For each of 8 point defects in crystals that contain antimony, the table gives the outward shift of the neighbours, maximum shift of a host atom and defect formation energy, computed with PET-OMat-S+D3(BJ) using the UPET 0.3.1 code.

| crystal | crystal structure | defect | mean outward shift of neighbours (Å) | max. shift of a host atom (Å) | defect formation energy (eV) |
|---|---|---|---|---|---|
| BiSb3Te3Se3 | R3m | Bi-on-Sb antisite (site 2 of 3), cell of 30 atoms | 0.06 | 0.1 | -0.33 |
| BiSbTe2 | P3m1 | Te-on-Bi antisite (site 1 of 3), cell of 36 atoms | -0.03 | 0.1 | 0.93 |
| AlIn3SbP3 | Amm2 | Al-on-Sb antisite, cell of 32 atoms | -0.07 | 0.2 | 2.21 |
| BiSbTe2Se | P1 | Se vacancy (next to 2 Bi and 1 Sb), cell of 29 atoms | -0.08 | 0.2 | 1.68 |
| NaSbTe2 | R-3m | Te vacancy, cell of 27 atoms | -0.12 | 0.4 | 2.00 |
| Bi2Sb2Te5S | C2/m | S-on-Sb antisite, cell of 30 atoms | 0.12 | 0.5 | 1.05 |
| Al4SbP3 | Amm2 | P vacancy (site 1 of 2), cell of 31 atoms | -0.09 | 0.7 | 3.09 |
| LiSbBr4 | R-3m | Br vacancy (next to 3 Li), cell of 23 atoms | 0.36 | 2.4 | -2.59 |

For outward shift of the neighbours, the Br vacancy in LiSbBr4 sits at the upper end of the table with 0.36 Å and the Te vacancy in NaSbTe2 at the lower end with -0.12 Å. On the whole, crystals with a higher defect formation energy have a smaller outward shift of the neighbours, though the rule is not strict. One pair that breaks the pattern is the Al-on-Sb antisite in AlIn3SbP3 and the Se vacancy in BiSbTe2Se. Although the Al-on-Sb antisite in AlIn3SbP3 has a higher defect formation energy (2.21 eV, compared with 1.68 eV for the Se vacancy in BiSbTe2Se), its outward shift of the neighbours is larger (-0.07 Å, compared with -0.08 Å).